### Calculated maximum shift of a host atom and outward shift of the neighbours of point defects in crystals that contain germanium

For 11 point defects in crystals that contain germanium, we calculated the maximum shift of a host atom and outward shift of the neighbours with Tersoff as implemented in LAMMPS.

```
crystal	crystal structure	defect	max. shift of a host atom (Å)	mean outward shift of neighbours (Å)
Si3Ge	Pmn2_1	Si vacancy (next to 1 Ge and 3 Si), cell of 31 atoms	0.254	0.22
Si7Ge	R3m	Ge vacancy, cell of 31 atoms	0.223	0.14
Si9Ge	R3m	Si vacancy (site 3 of 9), cell of 29 atoms	0.242	0.14
SiGe13	R3m	Ge vacancy (site 4 of 13), cell of 41 atoms	0.179	0.13
SiGe6	R-3m	Ge vacancy (site 2 of 6), cell of 55 atoms	0.121	0.09
Si7Ge5	P3m1	Ge-on-Si antisite (site 4 of 7), cell of 48 atoms	0.036	0.03
Si15Ge	Cm	Si vacancy (site 8 of 15), cell of 47 atoms	0.640	-0.01
Si13Ge3	R3m	Si-on-Ge antisite (site 3 of 3), cell of 32 atoms	0.038	-0.03
Si2Ge	Cm	Si-on-Ge antisite (site 3 of 4), cell of 36 atoms	0.035	-0.03
SiGe	Imm2	Si-on-Ge antisite (site 5 of 5), cell of 30 atoms	0.035	-0.03
Si5Ge	Cmc2_1	Si-on-Ge antisite, cell of 36 atoms	0.063	-0.04
```

On the whole, the maximum shift of a host atom and the outward shift of the neighbours rise together, with a larger maximum shift of a host atom mostly matching a larger outward shift of the neighbours. The tendency does not hold for the Si vacancy in Si15Ge and the Ge vacancy in Si7Ge. Although the Si vacancy in Si15Ge has a larger maximum shift of a host atom, 0.640 Å compared with 0.223 Å, its outward shift of the neighbours of −0.01 Å is smaller than the 0.14 Å of the Ge vacancy in Si7Ge.